The table below lists the change in volume per atom and distance to the site's neighbours of 9 point defects in crystals that contain phosphorus. All values were calculated with PBE in VASP 6.6.1.

```
crystal      crystal structure                                            defect  change in volume (%)  mean distance to neighbours (Å)
Al2Ga2As3P                P3m1                                          16.7% Te                  6.10                           2.8600
InP                  rock salt                        Bi-doped, cell of 32 atoms                  1.05                           2.8391
In4As3P                  P-42m  8.33% S, +1.6% biaxial strain in the (001) plane                  0.23                           2.7087
AlGaInP3                  Imm2                        Sn-doped, cell of 30 atoms                  2.53                           2.6892
AlIn4As3P2                 R3m                                            25% Cd                 -0.63                           2.6030
Ga2In3As2P3                 Cm                        Ge-doped, cell of 30 atoms                  0.80                           2.5627
Al2B3P5                    R3m                        Ti-doped, cell of 30 atoms                 -1.62                           2.3270
Al2PN                      R3m                        Ga-doped, cell of 28 atoms                  0.19                           2.0147
AlGaPN                     R3m                        Si-doped, cell of 28 atoms                  0.10                           1.9206
```

The largest distance to the site's neighbours in the table belongs to Al2Ga2As3P with 16.7% Te (2.8600 Å). The smallest distance to the site's neighbours belongs to Si-doped AlGaPN (1.9206 Å). As a rule, crystals with a larger distance to the site's neighbours also have a larger change in volume per atom, though the tendency is not strict. AlIn4As3P2 with 25% Cd and Ga-doped Al2PN show an exception. The distance to the site's neighbours is larger for AlIn4As3P2 with 25% Cd (2.6030 Å, against 2.0147 Å for Ga-doped Al2PN), yet the change in volume per atom of AlIn4As3P2 with 25% Cd is smaller: -0.63 % against 0.19 %. Al2Ga2As3P with 16.7% Te and Bi-doped InP have nearly the same distance to the site's neighbours (2.8600 Å and 2.8391 Å), but clearly different changes in volume per atom: 6.10 % and 1.05 %.